We ran r2SCAN calculations in VASP for 11 crystals that contain sulfur, and the table gives their volume per atom, density and effective hole mass.

```
crystal        structure  volume per atom (Å³)  density (g/cm³)  hole mass (mₑ)
Pb4TeSe2S         I4/mmm                 30.25             7.87           0.124
CsRbPt3S4           Cmmm                 26.50             6.49           1.251
Cd3Hg3SeS5          P3m1                 26.39             6.18           0.157
Cu2S            P4_32_12                 14.56             6.05           1.015
SnS                 Pnma                 25.58             4.89           0.563
Ga2HgS4              I-4                 22.87             4.86           0.465
Zn8TeSe3S4          P3m1                 21.80             4.84           0.329
Cu2S               Pn-3m                 19.73             4.46           0.566
Zn5SeS4             Imm2                 20.15             4.40           0.424
Mg3ZnCd2Se3S3         Cm                 24.63             3.91           0.470
SrS2              I4/mmm                 26.72             3.14           0.891
```

Knowing the effective hole mass of a crystal in this table tells little about its volume per atom.